Calculated shear modulus, transverse speed of sound and minimum optical phonon frequency for a set of crystals that contain tin

For each of 11 crystals that contain tin, we calculated the shear modulus, transverse speed of sound and minimum optical phonon frequency with PET-OMat-S, using UPET.

```
crystal       structure  shear modulus (GPa)  transverse speed of sound (km/s)  min. optical phonon at Γ (cm⁻¹)
AgPd3Sn             R3m                12.48                             1.103                             33.8
Ni2CuAg3Sn2          Pm                16.06                             1.299                             42.3
CaSn3        Cu3Au type                13.13                             1.474                            -39.3
CuSn2          fluorite                16.33                             1.497                             99.3
SnPb4Se5         I4/mmm                22.41                             1.725                            -52.2
Co2Sn3Pb           Fmm2                44.70                             2.137                             86.4
Ge2Sn5C3           Imm2                42.81                             2.638                             33.1
HfW2SnN4O4           Cm                63.51                             2.877                             55.5
Al2SnPbO6         Fm-3m                77.31                             3.260                           -304.3
CsYSn2O6         P4/mmm                81.22                             3.518                           -150.6
Zr5SnN8           F-43m                80.85                             3.695                             75.0
```

AgPd3Sn and Zr5SnN8 mark the lower and upper limits of the transverse speed of sound, with 1.103 km/s and 3.695 km/s respectively. Sorting the table by transverse speed of sound shows the shear modulus mostly increasing along with it.

Compare CaSn3 and Ni2CuAg3Sn2. The transverse speed of sound of CaSn3 (1.474 km/s) is higher than that of Ni2CuAg3Sn2 (1.299 km/s), but the shear modulus of CaSn3 (13.13 GPa) is lower than that of Ni2CuAg3Sn2 (16.06 GPa). Averaged over the 3 crystals that contain oxygen, the transverse speed of sound is 3.218 km/s. For the remaining crystals the mean is 1.946 km/s.

In the phonon table, any negative frequency should be taken as an imaginary one. A structure with imaginary frequencies is not stable in the form that was computed.